For 10 crystals that contain palladium, the table gives the degree of spin polarisation near the Fermi level, maximum atomic spin moment and density of states near the Fermi level as calculated with PBEsol in VASP. The calculations start from crystal structures that PBE has already relaxed. We obtain the mean atomic mass from the formula alone, not from the calculations.

```
crystal            mean atomic mass (u)  degree of spin polarisation (%)  max. spin moment of an atom (μB)  DOS within 0.2 eV of the Fermi level (states/eV per atom)
MnFePd6 (Fm-3m)                   93.66                            21.53                              3.88                                                      0.851
MnPdGe (P-62m)                    78.00                            36.34                              3.44                                                      0.321
Mn2CoPdSb2 (R3m)                  86.46                            42.47                              3.63                                                      0.469
Ni2Pd2Pt3 (R3m)                  130.78                            47.01                              0.87                                                      1.688
MnFe2Pd3 (P2/m)                   80.98                            53.05                              3.74                                                      0.641
Fe3Co2Pd (P4/mmm)                 65.30                            57.85                              2.89                                                      0.710
Fe3CoNiPd (Amm2)                  65.26                            66.21                              2.82                                                      0.890
CoPd (P3m1)                       82.68                            69.87                              1.99                                                      1.061
Ni5Pd3 (I4/mmm)                   76.59                            79.06                              0.81                                                      1.689
Ni3Pd (P6_3/mmc)                  70.62                            82.96                              0.68                                                      2.063
```

Of all entries, MnFePd6 shows the largest maximum atomic spin moment (3.88 μB), while Ni3Pd shows the smallest maximum atomic spin moment (0.68 μB). The density of states near the Fermi level and the maximum atomic spin moment mostly move in opposite directions in this table. The tendency fails for MnFePd6 against MnPdGe: the density of states near the Fermi level of MnFePd6 is higher (0.851 states/eV per atom versus 0.321 states/eV per atom), and still its maximum atomic spin moment is larger (3.88 μB versus 3.44 μB). On average, the maximum atomic spin moment is 3.67 μB for the 4 crystals that contain manganese and 1.68 μB for the others.